We ran r2SCAN calculations in VASP 6.6.1 for 17 point defects in crystals that contain nitrogen. The table shows the resulting distance to the site's neighbours and density of states near the Fermi level.

\begin{tabular}{lrrrr}
\hline
crystal & crystal structure & defect & mean distance to neighbours (Å) & DOS within 0.4 eV of the Fermi level (states/eV per atom) \\
\hline
Al3In3P2N4 & P3m1 & 16.7\% Ge & 2.11 & 0.10 \\
Ta2NbN3 & P3 & Sb-doped, cell of 36 atoms & 2.20 & 0.12 \\
Hf4C3N & R-3m & S-doped, cell of 32 atoms & 2.45 & 0.19 \\
Ta3Nb5N8 & P3m1 & 12.5\% C & 2.22 & 0.21 \\
TaWN2 & Pmm2 & 25\% Hf, +1\% biaxial strain in the (010) plane & 2.25 & 0.25 \\
MoN & P6\_3/mmc & 25\% Zn & 2.19 & 0.25 \\
Hf4CN3 & Pm-3m & Ge-doped, cell of 32 atoms & 2.44 & 0.28 \\
HfTi2CN2 & P3m1 & 25\% P & 2.57 & 0.31 \\
Hf2Ti3CN4 & I4mm & 10\% Zr & 2.25 & 0.36 \\
Zr2HfTiN4 & P4/mmm & 12.5\% W & 2.23 & 0.37 \\
Ti6CN5 & P2/m & 8.33\% V & 2.12 & 0.40 \\
TiN & rock salt & 12.5\% Sc & 2.17 & 0.40 \\
TaMoCN & P3m1 & 25\% B & 2.28 & 0.42 \\
Nb2Cr2CN & P4mm & Ta-doped, cell of 24 atoms & 2.18 & 0.42 \\
TaNbN & P31m & F-doped, cell of 27 atoms & 2.27 & 0.44 \\
TaRuN & P4/nmm & As-doped, cell of 24 atoms & 2.77 & 0.52 \\
Nb4C3N & P-6m2 & 8.33\% W & 2.23 & 0.57 \\
\hline
\end{tabular}

The density of states near the Fermi level ranges from 0.10 states/eV per atom for Al3In3P2N4 with 16.7% Ge to 0.57 states/eV per atom for Nb4C3N with 8.33% W. In these crystals, density of states near the Fermi level and distance to the site's neighbours do not appear to be related in any clear way.